The following table holds calculated values of the band gaps for 13 crystals of space group Pm that contain sulfur. The calculations were done with HSE06 in VASP. All structures used here had first been relaxed with rev-vdW-DF2. The mean atomic mass is listed for reference. It follows from the formula and is not a result of the calculations.

```
crystal       mean atomic mass (u)  band gap (eV)
ZrSn3S8                         59           0.98
Mn2TeSeS2                       63           0.00
Ge2Sn2AsS2Cl                    70           0.64
Ge8Se7S                         73           1.17
Ge2Sn2TeSeS2                    82           0.74
Sn4TeSeS2                       93           0.81
Sn8Se7S                         96           1.07
Sn4TeSe2S                       99           0.83
Cd4Te2SeS                      102           0.00
Pt3MoTe3Se4S                   118           0.00
W2Mo2Te6SeS                    120           1.06
Re4Te5SeS2                     127           0.00
Pb4Te2SeS                      149           0.86
```

The mean atomic mass is almost equal for Pt3MoTe3Se4S (118 u) and W2Mo2Te6SeS (120 u), whereas the band gap differs clearly, at 0.00 eV against 1.06 eV. In this table, the band gap does not follow the mean atomic mass in any clear way. For the 9 crystals that contain tellurium, the mean band gap is 0.48 eV. For the remaining ones, it is 0.96 eV.